We calculated the minimum direct gap and surface energy for 11 films that contain silicon with PBEsol in SIESTA. The results are given in the table.

```json
[
  {"crystal": "Si3C(11-20)", "crystal structure": "R3m", "film": "3.4 Å", "minimum direct gap (eV)": 0.9, "surface energy (J/m²)": 0.98},
  {"crystal": "SiSe2O6(010)", "crystal structure": "P2_1/c", "film": "6.5 Å", "minimum direct gap (eV)": 2.3, "surface energy (J/m²)": 1.01},
  {"crystal": "Lu2Si2O7(110)", "crystal structure": "C2/m", "film": "15.9 Å", "minimum direct gap (eV)": 4.1, "surface energy (J/m²)": 1.23},
  {"crystal": "ZrSiO4(001)", "crystal structure": "I4_1/a", "film": "10.5 Å", "minimum direct gap (eV)": 4.2, "surface energy (J/m²)": 1.23},
  {"crystal": "Al2Ga2SiO8(001)", "crystal structure": "C2/m", "film": "7.5 Å", "minimum direct gap (eV)": 1.5, "surface energy (J/m²)": 1.63},
  {"crystal": "Si3GeC2(100)", "crystal structure": "Imm2", "film": "6.4 Å", "minimum direct gap (eV)": 0.5, "surface energy (J/m²)": 1.72},
  {"crystal": "SiGeO4(001)", "crystal structure": "P2_1/c", "film": "7.0 Å", "minimum direct gap (eV)": 2.8, "surface energy (J/m²)": 1.94},
  {"crystal": "Mg2SiO4(010)", "crystal structure": "Pbam", "film": "13.2 Å", "minimum direct gap (eV)": 3.7, "surface energy (J/m²)": 2.05},
  {"crystal": "Si3SnC4(11-20)", "crystal structure": "P3m1", "film": "8.0 Å", "minimum direct gap (eV)": 0.4, "surface energy (J/m²)": 2.32},
  {"crystal": "MgSiN2(110)", "crystal structure": "I-42d", "film": "14.7 Å", "minimum direct gap (eV)": 3.0, "surface energy (J/m²)": 2.33},
  {"crystal": "SiO2(0001)", "crystal structure": "P3_221", "film": "16.3 Å", "minimum direct gap (eV)": 3.9, "surface energy (J/m²)": 2.45}
]
```

Sorting the crystals by surface energy left their minimum direct gap values in no recognisable order.